## Calculated density of states near the Fermi level, basal-plane product of resistivity and mean free path, Drude plasma energy and volume per atom of crystals that contain iridium

The following table collects calculated values of the density of states near the Fermi level, basal-plane product of resistivity and mean free path, Drude plasma energy and volume per atom for 8 crystals that contain iridium. Each value was obtained with PBE, as implemented in VASP 6.6.1.

| crystal | structure | DOS within 0.2 eV of the Fermi level (states/eV per atom) | basal-plane product of resistivity and mean free path (×10⁻¹⁶ Ω m²) | Drude plasma energy (eV) | volume per atom (Å³) |
|---|---|---|---|---|---|
| Al2Ir | P4/mmm | 0.3 | 10.5 | 6.61 | 17.3 |
| Al4CuIr | I422 | 0.4 | 9.9 | 5.68 | 15.4 |
| Co2AgIr | P3m1 | 0.9 | 7.0 | 5.40 | 13.7 |
| IrRu2 | CdI2 type | 1.0 | 3.8 | 8.98 | 14.0 |
| IrRu4 | I4/mmm | 1.0 | 4.0 | 8.87 | 13.9 |
| Co2NiIr | P3m1 | 1.3 | 6.0 | 5.48 | 12.1 |
| FeNi2Ir | P-3m1 | 1.3 | 6.1 | 5.44 | 12.4 |
| NiCuIr2 | I4/mmm | 1.5 | 5.5 | 5.28 | 13.1 |

In general, the density of states near the Fermi level falls as the volume per atom rises, though not in every case. The tendency does not hold for IrRu2 and Co2AgIr: IrRu2 has the larger volume per atom, 14.0 Å³ against 13.7 Å³, but a higher density of states near the Fermi level, 1.0 states/eV per atom against 0.9 states/eV per atom. Averaged over the 3 crystals that contain nickel, the density of states near the Fermi level is 1.4 states/eV per atom. The remaining crystals average 0.7 states/eV per atom.